This table holds calculated band gaps for 9 crystals of space group Ima2. The method was LDA, and the program GPAW. Structural relaxation had been carried out earlier with PBEsol, not with the method of these calculations. The mean atomic mass requires no calculation of the kind described here. It is fixed by the formula.

```json
[
  {"crystal": "SiO2", "band gap (eV)": 5.60, "mean atomic mass (u)": 20},
  {"crystal": "GaAlN2", "band gap (eV)": 2.93, "mean atomic mass (u)": 31},
  {"crystal": "GaBSO2", "band gap (eV)": 1.44, "mean atomic mass (u)": 29},
  {"crystal": "GaAlAs2", "band gap (eV)": 0.80, "mean atomic mass (u)": 62},
  {"crystal": "Sn2SeS3", "band gap (eV)": 0.58, "mean atomic mass (u)": 69},
  {"crystal": "FeNiB", "band gap (eV)": 0.00, "mean atomic mass (u)": 42},
  {"crystal": "FePtB", "band gap (eV)": 0.00, "mean atomic mass (u)": 87},
  {"crystal": "ZnGeN2", "band gap (eV)": 0.00, "mean atomic mass (u)": 42},
  {"crystal": "ZrWC", "band gap (eV)": 0.00, "mean atomic mass (u)": 96}
]
```

As a tendency, the crystals whose mean atomic mass is higher show a smaller band gap. An exception is found in Sn2SeS3 and FeNiB: the mean atomic mass of Sn2SeS3 is higher (69 u against 42 u), but its band gap of 0.58 eV is larger than the 0.00 eV of FeNiB.